Density, mean nearest-neighbour distance and band gap for a set of crystals that contain indium

Calculations with PBE in VASP give the density, mean nearest-neighbour distance and band gap for each of the 15 crystals that contain indium in the table. Measured volumes are usually a little smaller than those from PBE, and measured densities correspondingly a little higher.

| crystal | density (g/cm³) | mean nearest-neighbour distance (Å) | band gap (eV) |
|---|---|---|---|
| In6Bi5Sb (Pmm2) | 8.32 | 3.1269 | 0.000 |
| Zn2Al2GaInO8 (C2/m) | 5.42 | 1.9744 | 2.340 |
| In7AsP6 (Imm2) | 4.70 | 2.5860 | 0.228 |
| Al3InN4 (Amm2) | 4.39 | 1.9327 | 1.827 |
| In3As2P (P3m1) | 5.09 | 2.6293 | 0.000 |
| InAlN2 (C2/m) | 6.40 | 2.1021 | 1.187 |
| Sc3GaIn2N6 (P31m) | 4.94 | 2.0682 | 1.501 |
| LiIn2Ir (Heusler) | 10.19 | 2.8309 | 0.000 |
| GaIn2As3 (I-4m2) | 5.25 | 2.5967 | 0.000 |
| In2CdTe4 (I-42m) | 5.46 | 2.8576 | 0.546 |
| Al3InAs4 (Amm2) | 4.13 | 2.5011 | 0.966 |
| LiY6In (P-6m2) | 4.64 | 3.3880 | 0.000 |
| InNi3Sn3 (Cm) | 8.35 | 2.6035 | 0.000 |
| Al5InN6 (R32) | 4.25 | 1.9221 | 2.136 |
| AlIn2 (I4/mmm) | 5.91 | 3.1170 | 0.000 |

Averaged over the 4 crystals that contain nitrogen, the band gap comes to 1.663 eV, compared with 0.371 eV for the rest. The mean nearest-neighbour distance mostly runs against the band gap: crystals with a larger band gap generally show a smaller mean nearest-neighbour distance. An exception can be seen in In2CdTe4 and GaIn2As3. With a band gap of 0.546 eV against 0.000 eV, In2CdTe4 has the larger band gap, and still its mean nearest-neighbour distance is larger: 2.8576 Å against 2.5967 Å for GaIn2As3.